Quantum ESPRESSO 7.5 calculations at the PBEsol level provide the band gap and mean nearest-neighbour distance listed here for 10 crystals of space group P-43m.

| crystal | band gap (eV) | mean nearest-neighbour distance (Å) |
|---|---|---|
| Na3LiI4 | 3.79 | 2.8747 |
| Al3GaBi4 | 0.00 | 2.7489 |
| Na3LiBr4 | 4.21 | 2.6504 |
| Ga4Sb3As | 0.00 | 2.5535 |
| Na3LiCl4 | 4.93 | 2.4972 |
| Zn4TeSe3 | 0.99 | 2.4736 |
| Cu3PSe4 | 0.00 | 2.3498 |
| Be4TeSe3 | 1.86 | 2.2609 |
| Na5Li3O4 | 2.67 | 2.2585 |
| SiC7 | 2.53 | 1.6246 |

There is no clear link between mean nearest-neighbour distance and band gap among these crystals. Na3LiCl4 and Zn4TeSe3 have nearly the same mean nearest-neighbour distance (2.4972 Å and 2.4736 Å) but clearly different band gap, 4.93 eV against 0.99 eV.

Mean nearest-neighbour distance rises at each step along Na3LiCl4 2.4972 Å, Na3LiBr4 2.6504 Å, Na3LiI4 2.8747 Å, where one element moves down its group. Of all entries, Na3LiI4 has the largest mean nearest-neighbour distance, at 2.8747 Å, and SiC7 the smallest, at 1.6246 Å.